A table of formation energy and volume per atom for crystals of space group Amm2

In this example, the unnamed code and PBEsol were used to calculate the formation energy and volume per atom for 17 crystals of space group Amm2, and the results are collected in the table below. Unlike the other columns, the mean atomic mass comes from the formula alone, not from the calculations. Whether all of these crystals can be made is not something these calculations show. Some of them exist only on paper.

```
crystal,formation energy (eV/atom),mean atomic mass (u),volume per atom (Å³)
ZrTi2VSi8,-0.5971,38.55,14.2
TiMoSi4,-0.4279,42.69,13.8
Nb6PbO16,-2.5914,44.37,12.9
Al3Fe2Ni3,-0.4469,46.09,11.5
KScHf2O6,-3.1371,53.70,13.7
Gd3YCu2O8,-2.7256,58.27,12.4
AlGa3SbAsP2,-0.3148,61.85,22.7
Ba2TiPbO6,-2.4747,62.57,14.4
ZrTi2WN2,-1.1353,66.47,12.8
Nb2WCN2,-0.7735,68.28,10.6
Al4CoNiPt2,-0.7785,76.96,13.0
CoRh,0.0790,80.92,12.1
Ta2NbC3,-0.2401,81.81,11.3
W4Si7Ge,-0.3859,83.72,13.6
ZrNbW2N2,-0.6755,96.64,13.3
AlIn3Sb3As,-0.0864,101.46,31.5
Y2AlRe2Sb,-0.2643,116.50,20.5
```

Within this table, knowing the formation energy of a crystal does not help to predict its volume per atom in any clear way. The largest volume per atom belongs to AlIn3Sb3As, at 31.5 Å³. At the other end sits Nb2WCN2, whose volume per atom of 10.6 Å³ is the smallest in the table.